Band gaps of crystals of three elements

The table below lists the band gaps of 8 crystals of three elements, calculated with RPBE in Quantum ESPRESSO. Structural relaxation was done separately with r2SCAN, and the relaxed structures were used as input. No calculation is needed for the mean atomic mass, which is fixed by the formula of each crystal.

| crystal | structure | mean atomic mass (u) | band gap (eV) |
|---|---|---|---|
| Mg3ZnO4 | Cmmm | 25 | 3.6 |
| AgNbO3 | R3c | 50 | 2.1 |
| AgNbO3 | cubic perovskite | 50 | 1.5 |
| MgHgSe2 | P6_3mc | 96 | 0.4 |
| TaNbP2 | P3m1 | 84 | 0.0 |
| Ta5NbN3 | Cm | 116 | 0.0 |
| TaNbN2 | P3m1 | 75 | 0.0 |
| TaNbC | P-3m1 | 95 | 0.0 |

A higher mean atomic mass mostly goes together with a smaller band gap in this table. A counterexample is given by MgHgSe2 and TaNbN2. Although MgHgSe2 has the higher mean atomic mass (96 u against 75 u), a larger band gap is obtained for it (0.4 eV against 0.0 eV).